In the table, calculated values of the density of states near the Fermi level and mean nearest-neighbour distance are given for 10 crystals that contain indium. The calculations were performed with GPAW 26.7.0 at the LDA level.

```
crystal       structure  DOS within 0.2 eV of the Fermi level (states/eV per atom)  mean nearest-neighbour distance (Å)
In4Bi3Sb           I4mm                                                        0.2                               3.0170
InTlSe2          I4/mcm                                                        0.3                               2.7804
Li2InAu           F-43m                                                        0.3                               2.7530
InGeSbSe4         I-4m2                                                        0.2                               2.7430
ZnAlIn             P4mm                                                        0.4                               2.6485
InCuGe     half-Heusler                                                        0.3                               2.6357
Lu3InN            Pm-3m                                                        0.3                               2.4727
InNi2          P6_3/mmc                                                        0.6                               2.4637
Sc3InC            Pm-3m                                                        0.2                               2.4095
AlInSbN             R3m                                                        0.2                               2.1353
```

The extremes of the mean nearest-neighbour distance are given by In4Bi3Sb with 3.0170 Å at the upper end and by AlInSbN with 2.1353 Å at the lower end. The density of states near the Fermi level and the mean nearest-neighbour distance appear to be unrelated within this set.